Here are 12 crystals of space group C2, with their volume per atom and minimum optical phonon frequency as calculated with PBEsol using the unnamed plane-wave code.

| crystal | volume per atom (Å³) | min. optical phonon at Γ (cm⁻¹) |
|---|---|---|
| Si5C7 | 9.68 | 256.25 |
| Si3Ge3N8 | 10.43 | 177.83 |
| YTiTa2O8 | 11.22 | 111.15 |
| HfZnSi2O7 | 11.50 | 27.18 |
| LuYTa2O8 | 11.89 | 107.44 |
| LuInSi2O7 | 12.26 | 96.24 |
| LaYSi2O7 | 13.63 | 67.03 |
| Cu4AgSn | 13.90 | 61.41 |
| RbCuH2O2 | 15.65 | -111.86 |
| CsCuH2O2 | 17.76 | -124.69 |
| Zr2SnO6 | 23.68 | 58.78 |
| Si5Sn7 | 28.00 | 45.51 |

Si5Sn7 tops the list for volume per atom with 28.00 Å³, while Si5C7 comes last with 9.68 Å³. Where the volume per atom is larger, the minimum optical phonon frequency is mostly lower. The tendency has exceptions, among them LaYSi2O7 and HfZnSi2O7. Although the volume per atom of LaYSi2O7 is larger, at 13.63 Å³ against 11.50 Å³, its minimum optical phonon frequency is higher: 67.03 cm⁻¹ against 27.18 cm⁻¹. On average, the volume per atom comes to 21.86 Å³ for the 3 crystals that contain tin, and to 12.67 Å³ for the rest.

Any negative entry among these phonon frequencies should be read as an imaginary frequency. Its presence tells us that the crystal, arranged this way, is not stable.